# Calculated Fermi velocity, volume per atom and density of states near the Fermi level of crystals that contain platinum

For 18 crystals that contain platinum, the Fermi velocity, volume per atom and density of states near the Fermi level were calculated with PBEsol using GPAW, and the results are collected in the table below.

\begin{tabular}{lrrr}
\hline
crystal & mean Fermi velocity (×10⁵ m/s) & volume per atom (Å³) & DOS within 0.2 eV of the Fermi level (states/eV per atom) \\
\hline
Al2InPt (P-3m1) & 9.3 & 19.97 & 0.3 \\
AgPt (R-3m) & 8.4 & 15.63 & 0.4 \\
HfPt (Cmcm) & 4.4 & 18.34 & 0.5 \\
LiZrPt2 (Heusler) & 7.4 & 15.99 & 0.5 \\
MgPt (CsCl type) & 6.9 & 15.35 & 0.5 \\
PtGe2 (I4/mmm) & 5.9 & 16.79 & 0.6 \\
ZrNbPt2 (Amm2) & 3.9 & 17.16 & 0.6 \\
YTaPt2 (Amm2) & 3.4 & 18.74 & 0.6 \\
PtBi2 (CdI2 type) & 8.7 & 26.30 & 0.6 \\
MnPt (CsCl type) & 5.7 & 14.64 & 0.6 \\
PtRu2 (Immm) & 5.0 & 13.87 & 0.8 \\
PtRe (Pmma) & 3.6 & 14.62 & 0.9 \\
TiPt (Pmma) & 3.4 & 15.13 & 1.0 \\
FeCoNiPt (Pmm2) & 2.8 & 12.03 & 1.0 \\
FeNiPt2 (Pmmm) & 3.1 & 13.18 & 1.1 \\
Ti2PdPt (Pmm2) & 3.2 & 15.11 & 1.1 \\
Cu2PtRh (P4mm) & 2.9 & 12.99 & 1.2 \\
NiPt (P-3m1) & 2.4 & 13.12 & 1.9 \\
\hline
\end{tabular}

In terms of volume per atom, the extremes are PtBi2 (26.30 Å³) and FeCoNiPt (12.03 Å³). The volume per atom and the density of states near the Fermi level broadly move in opposite directions: crystals with a larger volume per atom mostly show a lower density of states near the Fermi level. PtBi2 and AgPt go against this tendency. PtBi2 has the larger volume per atom (26.30 Å³ against 15.63 Å³), yet its density of states near the Fermi level is higher (0.6 states/eV per atom against 0.4 states/eV per atom). Averaged over the 3 crystals that contain nickel, the volume per atom is 12.78 Å³. The remaining crystals average 16.71 Å³.